### Table of Debye temperature, Poisson's ratio and elastic constant C44 for crystals of space group P4/nmm

Below are the Debye temperature, Poisson's ratio and elastic constant C44 of 19 crystals of space group P4/nmm. All values come from calculations with PBEsol in VASP 6.6.1.

```
crystal	elastic Debye temperature (K)	Poisson's ratio	C44 (GPa)
CsZnBi	122.4	0.2486	5.9
PbIF	143.0	0.2513	10.4
BaHI	196.7	0.2551	18.9
RbCdP	212.3	0.2456	12.8
KCdAs	212.6	0.2559	12.9
NaSrP	223.8	0.3137	4.5
LaCuSb2	245.3	0.2962	36.0
BaAgSF	264.8	0.2996	34.7
RbLiS	274.6	0.2438	13.7
HfSnSe	285.5	0.2801	41.4
ZrTiAg	305.9	0.3372	55.7
YTiGa	313.4	0.2998	40.9
SrCdF4	318.3	0.3574	18.5
ZrSiTe	347.0	0.2009	66.8
KMgP	361.2	0.2271	15.5
YClO	376.1	0.3043	30.1
HfGeS	403.9	0.2307	81.8
NbAsO5	485.3	0.2827	43.5
YScN2	723.1	0.1972	138.1
```

No crystal in the table has an elastic constant C44 above that of YScN2, which is 138.1 GPa, and none has one below that of NaSrP, which is 4.5 GPa. Crystals with a higher Debye temperature tend to have a higher elastic constant C44 as well, though not without exception. The trend does not hold for KMgP and LaCuSb2. Although KMgP has the higher Debye temperature, 361.2 K compared with 245.3 K, its elastic constant C44 of 15.5 GPa is lower than that of LaCuSb2, 36.0 GPa. The 3 crystals that contain yttrium have a mean elastic constant C44 of 69.7 GPa. For the others, the mean is 29.6 GPa.